### Crystals of space group P3m1 and their calculated Drude plasma energy, degree of spin polarisation near the Fermi level and density of states near the Fermi level

This table gives the Drude plasma energy, degree of spin polarisation near the Fermi level and density of states near the Fermi level of 9 crystals of space group P3m1 as calculated with PBEsol in VASP. Mean atomic masses were worked out from the formulas and do not depend on the method of calculation.

```
crystal    mean atomic mass (u)  Drude plasma energy (eV)  degree of spin polarisation (%)  DOS within 0.2 eV of the Fermi level (states/eV per atom)
CoCuAg                       77                      6.63                            63.63                                                       0.86
FeNiPt                      103                      6.54                            57.97                                                       0.87
CoAg                         83                      6.32                            48.67                                                       0.58
MnFeCoNi                     57                      5.11                            20.15                                                       1.29
Co2RhMo                      79                      5.64                            19.15                                                       1.15
NiIr                        125                      5.56                            14.30                                                       1.53
AlCoIr2                     118                      4.91                             7.56                                                       1.12
Al3CoNiIr                    65                      4.80                             4.12                                                       0.65
Al3CoNiRh                    50                      5.15                             3.71                                                       0.63
```

In most pairs of crystals, the one with the higher Drude plasma energy also has the higher degree of spin polarisation near the Fermi level. Compare NiIr with MnFeCoNi: although NiIr has the higher Drude plasma energy, 5.56 eV as opposed to 5.11 eV, its degree of spin polarisation near the Fermi level (14.30 %) is lower than that of MnFeCoNi (20.15 %). The comparison of Al3CoNiRh with AlCoIr2 shows yet another exception of the same kind. With 5.15 eV, Al3CoNiRh has the higher Drude plasma energy (against 4.91 eV for AlCoIr2), and still its degree of spin polarisation near the Fermi level, 3.71 %, is lower than the 7.56 % obtained for AlCoIr2. The 3 crystals that contain aluminium have a mean Drude plasma energy of 4.95 eV, the others one of 5.97 eV. No crystal here exceeds CoCuAg in Drude plasma energy, which reaches 6.63 eV, and none falls below Al3CoNiIr, which comes to 4.80 eV.